The table below lists ionisation energy and minimum direct gap for 6 films that contain aluminium, all calculated with optB86b-vdW in VASP 6.6.1. The geometries come from an earlier relaxation with r2SCAN.

```
crystal          crystal structure    film  ionisation energy (eV)  minimum direct gap (eV)
AlGa2As3(11-20)               P3m1  10.0 Å                    5.18                    1.185
Al2BAsP2(100)                I-4m2   3.6 Å                    5.23                    1.671
AlInP2(100)                  P-4m2   6.0 Å                    5.45                    0.770
AlGaPN(11-20)                 P3m1   3.5 Å                    5.67                    2.473
AlN(10-10)                wurtzite   8.1 Å                    5.78                    2.599
GaAlN2(11-20)                  R3m   9.4 Å                    5.81                    2.125
```

Of all entries, AlN(10-10) has the largest minimum direct gap, at 2.599 eV, and AlInP2(100) the smallest, at 0.770 eV. On the whole, the ionisation energy follows the minimum direct gap: a crystal with a larger minimum direct gap usually has a higher ionisation energy.

The tendency does not hold for AlGa2As3(11-20) and AlInP2(100). The minimum direct gap is 1.185 eV for AlGa2As3(11-20) and 0.770 eV for AlInP2(100), while the ionisation energy is 5.18 eV and 5.45 eV respectively, so the ionisation energy of AlGa2As3(11-20) is lower. Averaged over the 3 crystals that contain nitrogen, the minimum direct gap is 2.399 eV, compared with 1.209 eV for the rest.